Calculated elastic constant C44, longitudinal speed of sound and density of elemental crystals

This table gives 8 elemental crystals and their elastic constant C44, longitudinal speed of sound and density. All values come from WC calculations run in GPAW.

| crystal | C44 (GPa) | longitudinal speed of sound (km/s) | density (g/cm³) |
|---|---|---|---|
| Si (diamond) | 74 | 8.71 | 2.32 |
| C (diamond) | 573 | 18.03 | 3.55 |
| Nb (bcc) | 16 | 4.98 | 8.80 |
| Mo (bcc) | 107 | 6.54 | 10.35 |
| Rh (fcc) | 199 | 6.38 | 12.45 |
| Hf (fcc) | 67 | 3.56 | 13.63 |
| Ta (bcc) | 79 | 4.22 | 16.88 |
| Ir (fcc) | 278 | 5.55 | 22.57 |

The density ranges from 2.32 g/cm³ for Si to 22.57 g/cm³ for Ir. The longitudinal speed of sound and the density tend to move in opposite directions. A higher longitudinal speed of sound usually goes with a lower density. Compare Rh and Nb. The longitudinal speed of sound is 6.38 km/s for Rh and 4.98 km/s for Nb. The density is 12.45 g/cm³ for Rh and 8.80 g/cm³ for Nb. So Rh has the higher longitudinal speed of sound but the higher density. An additional exception involves Ir and Hf. Ir has a higher longitudinal speed of sound, with 5.55 km/s against 3.56 km/s for Hf. Its density of 22.57 g/cm³ is nevertheless higher than the 13.63 g/cm³ of Hf. The 3 crystals that have the fcc structure have a mean density of 16.22 g/cm³. The others have a mean of 8.38 g/cm³.